## Densities of states near the Fermi level for a set of crystals that contain gold

The following table gives calculated values for 11 crystals that contain gold: the densities of states near the Fermi level, obtained with PBEsol in CP2K 2026.2. Of the listed quantities, the mean atomic mass is the one that does not depend on the calculations, since the formula determines it.

```
crystal             mean atomic mass (u)  DOS within 0.2 eV of the Fermi level (states/eV per atom)
Ag3Au (Cu3Au type)                130.15                                                       0.30
HfAlAu2 (Heusler)                 149.85                                                       0.30
AuHgPd2 (Heusler)                 152.60                                                       0.30
Au2Sn (P6_3/mmc)                  170.88                                                       0.32
LiAu (I4_1/amd)                   101.95                                                       0.32
AuSn (NiAs type)                  157.84                                                       0.32
In3Au (C2/m)                      135.36                                                       0.40
AuSn (CsCl type)                  157.84                                                       0.42
In2AuSb3 (P-3m1)                  131.98                                                       0.54
AuSn2 (fluorite)                  144.80                                                       0.55
Ni3Au3Sn2 (Amm2)                  125.55                                                       0.61
```

Although Ag3Au and In2AuSb3 are nearly equal in mean atomic mass, 130.15 u against 131.98 u, they differ clearly in density of states near the Fermi level, 0.30 states/eV per atom against 0.54 states/eV per atom. The density of states near the Fermi level does not rise or fall with the mean atomic mass in any consistent manner here.